Calculations with r2SCAN in the unnamed plane-wave code were carried out for 6 crystals of space group P3m1 that contain nickel. The table gives the resulting net spin moments per atom. The crystal structures used in these calculations had previously been relaxed with PBE. The mean atomic mass requires no calculation of the crystal, as it is fixed by the chemical formula.

```
crystal   net moment per atom (μB)  mean atomic mass (u)
Co6Ni5Rh                      1.29                  62.5
CoNiPt                        0.99                 104.2
Co6Ni5Cu                      1.20                  59.2
FeCo6Ni5                      1.45                  58.6
MnCo6Ni5                      1.51                  58.5
FeCoNi                        1.79                  57.8
```

As a rule, the crystals whose net spin moment per atom is larger are those whose mean atomic mass is lower. The tendency is not without exceptions. One departure from the trend concerns Co6Ni5Rh and Co6Ni5Cu. With a net spin moment per atom of 1.29 μB, Co6Ni5Rh lies above Co6Ni5Cu at 1.20 μB, but its mean atomic mass, 62.5 u, is higher than that of Co6Ni5Cu, 59.2 u. At the two ends of the range in net spin moment per atom are CoNiPt, with 0.99 μB, and FeCoNi, with 1.79 μB.